**Computed values of minimum direct gap and mean nearest-neighbour distance for films with (110) faces**

The table below lists the minimum direct gap and mean nearest-neighbour distance of 9 films with (110) faces, all of which I calculated with PBE in SIESTA 5.4.2.

```
crystal	crystal structure	film	minimum direct gap (eV)	mean nearest-neighbour distance (Å)
ZrO2(110)	I4_1/amd	5.6 Å	3.823	1.98
Na2Se(110)	antifluorite	4.8 Å	2.445	2.86
Na2S(110)	antifluorite	7.0 Å	2.188	2.79
Zn5Se2S3(110)	–	10 Å, Se at the surface	2.154	2.34
In2Si2O7(110)	C2/m	10.5 Å	2.061	1.75
InN(110)	zinc blende	3.5 Å	1.396	2.10
HfSiO4(110)	F-43m	8.7 Å	0.909	1.69
HfSnS4(110)	–	8 Å, S at the surface	0.775	2.48
In5Sb2As3(110)	–	11 Å, Sb at the surface	0.343	2.68
```

Comparing the mean nearest-neighbour distance with the minimum direct gap, I did not see a consistent pattern in these crystals.